### Films that contain phosphorus: computed electron affinity and minimum direct gap

I calculated the electron affinity and minimum direct gap of 8 films that contain phosphorus with PBEsol in the unnamed plane-wave code. The results are in the table.

| crystal | crystal structure | film | electron affinity (eV) | minimum direct gap (eV) |
|---|---|---|---|---|
| GaInP2(11-20) | P3m1 | 4.0 Å | 3.847 | 1.90 |
| In5AsP3N(010) | Imm2 | 8.2 Å | 4.587 | 0.33 |
| HgP4(010) | P2_1/c | 7.8 Å | 4.523 | 0.52 |
| AlGaPN(11-20) | R3m | 6.9 Å | 4.196 | 0.66 |
| NaPN2(110) | I-42d | 8.8 Å | 2.296 | 2.94 |
| InP(110) | zinc blende | 22.8 Å | 4.306 | 0.86 |
| AlIn4As3P2(100) | I-4m2 | 8.4 Å | 3.992 | 1.12 |
| Ga2InP3(10-10) | P6_3mc | 3.4 Å | 3.471 | 1.86 |

The minimum direct gap ranges from 0.33 eV for In5AsP3N(010) to 2.94 eV for NaPN2(110). In most cases, the crystal with the larger electron affinity has the smaller minimum direct gap. An exception is GaInP2(11-20): its electron affinity is larger than that of Ga2InP3(10-10) (3.847 eV against 3.471 eV), yet its minimum direct gap is larger (1.90 eV against 1.86 eV).